Calculated energy above the bulk and mean nearest-neighbour distance of sheets that contain tellurium

Take 13 sheets that contain tellurium. Their energy above the bulk and mean nearest-neighbour distance, as listed below, were obtained from PBE+D3(BJ) calculations in Quantum ESPRESSO.

| crystal | form | energy above the bulk (J/m²) | mean nearest-neighbour distance (Å) |
|---|---|---|---|
| BiTeCl | 3 layers | 0.397 | 2.97 |
| GaTe | 3 layers | 0.323 | 2.56 |
| In2Te3 | 2 layers | 0.555 | 2.93 |
| HgPbTe2 | single layer | 0.360 | 2.91 |
| Bi2Te3 | single layer | 0.464 | 3.10 |
| SiTe2 | 5 layers | 0.461 | 2.71 |
| Bi2TeSeS | single layer | 0.438 | 2.94 |
| Al2TeSe | 3 layers | 0.312 | 2.55 |
| InCuTe2 | 3 layers | 0.495 | 2.79 |
| Bi2Sb2Te3Se3 | single layer | 0.460 | 2.90 |
| CuTe | single layer | 0.604 | 2.59 |
| Bi2TeSe2 | single layer | 0.433 | 2.94 |
| InTe | 3 layers | 0.325 | 2.82 |

For these crystals, the energy above the bulk and the mean nearest-neighbour distance show no clear link. In the table, CuTe has the highest energy above the bulk. That value is 0.604 J/m². At the other end sits Al2TeSe, with 0.312 J/m².